The values in the table are computed ones: the minimum direct gaps of 9 crystals that contain oxygen, from LDA runs in ABINIT. Before these calculations, the structures had already been relaxed with PBE. The mean atomic mass in the table is not a result of the calculations but follows directly from the formula.

| crystal | structure | mean atomic mass (u) | minimum direct gap (eV) |
|---|---|---|---|
| Li2HfMoO6 | R3 | 38 | 2.532 |
| ZnO | wurtzite | 41 | 0.710 |
| BaSrHf2O6 | P4/mmm | 68 | 3.796 |
| GaAgO2 | P6_3/mmc | 52 | 1.604 |
| ZrO2 | Pca2_1 | 41 | 3.882 |
| Mg3ZnO4 | Cmmm | 25 | 3.208 |
| Mg2GeSnO6 | R3 | 34 | 2.998 |
| KNbO3 | R3m | 36 | 3.298 |
| Ba2ZrTiO6 | Fm-3m | 51 | 2.232 |

We looked for a trend between the minimum direct gap and the mean atomic mass here and found none worth stating. Among these crystals, ZnO has the smallest minimum direct gap, 0.710 eV, while ZrO2 has the largest minimum direct gap, 3.882 eV.